## Results for crystals of four elements: density, mean nearest-neighbour distance and formation energy

Below are 10 crystals of four elements with their density, mean nearest-neighbour distance and formation energy. The values come from calculations with PBEsol, run in VASP. The mean atomic mass needs no calculation. The formula alone fixes it.

<table>
<tr><th>crystal</th><th>structure</th><th>density (g/cm³)</th><th>mean nearest-neighbour distance (Å)</th><th>formation energy (eV/atom)</th><th>mean atomic mass (u)</th></tr>
<tr><td>Li4GaIn2Bi</td><td>R-3m</td><td>5.888</td><td>2.8115</td><td>-0.308</td><td>67</td></tr>
<tr><td>SrCaCd4Sb4</td><td>P-3m1</td><td>6.137</td><td>2.9459</td><td>-0.476</td><td>106</td></tr>
<tr><td>HfTa2VO8</td><td>C222</td><td>7.765</td><td>1.9987</td><td>-2.894</td><td>60</td></tr>
<tr><td>Mg2AlIn3O8</td><td>R-3m</td><td>5.415</td><td>2.0099</td><td>-2.206</td><td>39</td></tr>
<tr><td>Fe2Ni4PtIr</td><td>Pmm2</td><td>12.888</td><td>2.4917</td><td>-0.068</td><td>92</td></tr>
<tr><td>SrHfBiSb5</td><td>P4/mmm</td><td>8.432</td><td>3.2132</td><td>-0.234</td><td>135</td></tr>
<tr><td>Ta6ZnBeGa2</td><td>Amm2</td><td>13.856</td><td>2.4836</td><td>-0.198</td><td>130</td></tr>
<tr><td>Al2BSbAs2</td><td>Imm2</td><td>4.373</td><td>2.2496</td><td>-0.094</td><td>56</td></tr>
<tr><td>Pb6Te2SeS3</td><td>P3m1</td><td>6.527</td><td>2.9290</td><td>-0.329</td><td>139</td></tr>
<tr><td>MgZnNF</td><td>P3m1</td><td>3.756</td><td>1.9392</td><td>-1.070</td><td>31</td></tr>
</table>

The mean atomic mass and the mean nearest-neighbour distance tend to go together. A higher mean atomic mass usually comes with a larger mean nearest-neighbour distance. This does not hold for Ta6ZnBeGa2 and Li4GaIn2Bi. Ta6ZnBeGa2 has the higher mean atomic mass of the two, 130 u against 67 u. Its mean nearest-neighbour distance of 2.4836 Å is smaller than the 2.8115 Å of Li4GaIn2Bi. SrHfBiSb5 has the largest mean nearest-neighbour distance in the table, 3.2132 Å. MgZnNF has the smallest mean nearest-neighbour distance, 1.9392 Å.